Calculated bulk modulus, minimum optical phonon frequency, density and volume per atom, crystals that contain copper

14 crystals that contain copper, each with its bulk modulus, minimum optical phonon frequency, density and volume per atom. The numbers come from my EAM calculations in LAMMPS.

| crystal | structure | bulk modulus (GPa) | min. optical phonon at Γ (cm⁻¹) | density (g/cm³) | volume per atom (Å³) |
|---|---|---|---|---|---|
| Cu3Pt2 | I4/mmm | 152.1 | 82 | 14.93 | 12.92 |
| AlCuPt2 | P3m1 | 160.5 | 57 | 13.98 | 14.27 |
| Cu7Ag2Pt3 | P-4m2 | 135.5 | 61 | 13.26 | 13.00 |
| Cu3Pd | Cu3Au type | 123.3 | 140 | 9.73 | 12.67 |
| CoCuAg | P2_1/m | 133.0 | 70 | 9.31 | 13.70 |
| Co2CuAg | Cm | 139.7 | 98 | 9.17 | 13.10 |
| AlFeCu3Pd3 | P-4m2 | 138.1 | 99 | 8.99 | 13.69 |
| CoNiCu | P3m1 | 154.6 | 108 | 8.91 | 11.26 |
| Co2NiCu2 | Imm2 | 158.3 | 100 | 8.91 | 11.32 |
| Fe3CoCuPd | Amm2 | 139.2 | 134 | 8.90 | 12.32 |
| CoNiCu | I4mm | 157.1 | 166 | 8.90 | 11.27 |
| Co3Ni4Cu | P2/m | 174.3 | 133 | 8.89 | 11.10 |
| CoCu3 | P6_3/mmc | 133.1 | 106 | 8.81 | 11.75 |
| Al2Cu3Ag | P3m1 | 109.0 | 43 | 6.71 | 14.54 |

The minimum optical phonon frequency ranges from 43 cm⁻¹ for Al2Cu3Ag to 166 cm⁻¹ for CoNiCu (I4mm). Crystals with a higher minimum optical phonon frequency mostly have a smaller volume per atom.

Cu3Pd and CoNiCu (P3m1) go against this. Cu3Pd has the higher minimum optical phonon frequency (140 cm⁻¹ against 108 cm⁻¹), yet its volume per atom is larger: 12.67 Å³ against 11.26 Å³. The 4 crystals that contain silver have a mean minimum optical phonon frequency of 68 cm⁻¹. The others average 112 cm⁻¹.